The formation energy and mean nearest-neighbour distance of 12 crystals that contain antimony were calculated with Quantum ESPRESSO at the PBE level and are collected in the table. Note on the columns: the mean atomic mass is taken from the formula, not calculated.

| crystal | structure | formation energy (eV/atom) | mean nearest-neighbour distance (Å) | mean atomic mass (u) |
|---|---|---|---|---|
| SrLaZnSbO6 | F-43m | -2.18 | 2.16 | 50.97 |
| TaSbO5 | I4mm | -1.85 | 1.91 | 54.67 |
| TaReSb2O8 | I-4 | -1.58 | 1.96 | 61.56 |
| Na2BiSbO4 | C2 | -1.41 | 2.14 | 55.09 |
| ScSb | rock salt | -0.95 | 2.94 | 83.36 |
| Sc5NiSb3 | P6_3/mcm | -0.79 | 2.81 | 72.08 |
| SrCuSb | half-Heusler | -0.55 | 2.95 | 90.98 |
| Zr2Si3Sb | C2/m | -0.52 | 2.62 | 64.74 |
| Ga2SbAs | Pmc2_1 | -0.22 | 2.54 | 84.03 |
| AlGa2In3Sb6 | P31m | -0.11 | 2.74 | 103.45 |
| NbSbTe8 | P422 | -0.08 | 2.95 | 123.55 |
| Cu2AgSb | P-6m2 | 0.17 | 2.59 | 89.18 |

Of these crystals, Cu2AgSb has the highest formation energy, at 0.17 eV/atom, whilst SrLaZnSbO6 has the lowest formation energy, at -2.18 eV/atom. Crystals with a higher formation energy tend to have a higher mean atomic mass as well. Not every pair fits. Zr2Si3Sb has a formation energy of -0.52 eV/atom and ScSb one of -0.95 eV/atom, yet the mean atomic mass of Zr2Si3Sb (64.74 u) is lower than that of ScSb (83.36 u).

Calculations of this kind do not show whether all of these crystals can be made, and some exist only on paper.